Table of net spin moments per atom for crystals of two elements

This exercise uses 8 crystals of two elements. Their net spin moments per atom come from calculations with r2SCAN in VASP 6.6.1. The crystal structures were relaxed beforehand with rev-vdW-DF2. The mean atomic mass needs no calculation of the crystal. The formula is enough.

| crystal | structure | mean atomic mass (u) | net moment per atom (μB) |
|---|---|---|---|
| CrBr2 | CdI2 type | 70.6 | 1.3 |
| MnS2 | Fd-3m | 39.7 | 1.0 |
| CrBr3 | R-3 | 72.9 | 0.8 |
| FeTe2 | P6_3/mmc | 103.7 | 0.7 |
| NiBr2 | CdI2 type | 72.8 | 0.7 |
| FeTe2 | CdI2 type | 103.7 | 0.6 |
| MnS2 | Pa-3 | 39.7 | 0.3 |
| MnS2 | Pnnm | 39.7 | 0.3 |

There is no clear connection between the mean atomic mass and the net spin moment per atom in these data. Now group the crystals. Those that contain bromine number 3. Their net spin moment per atom averages 0.9 μB, against 0.6 μB for the others.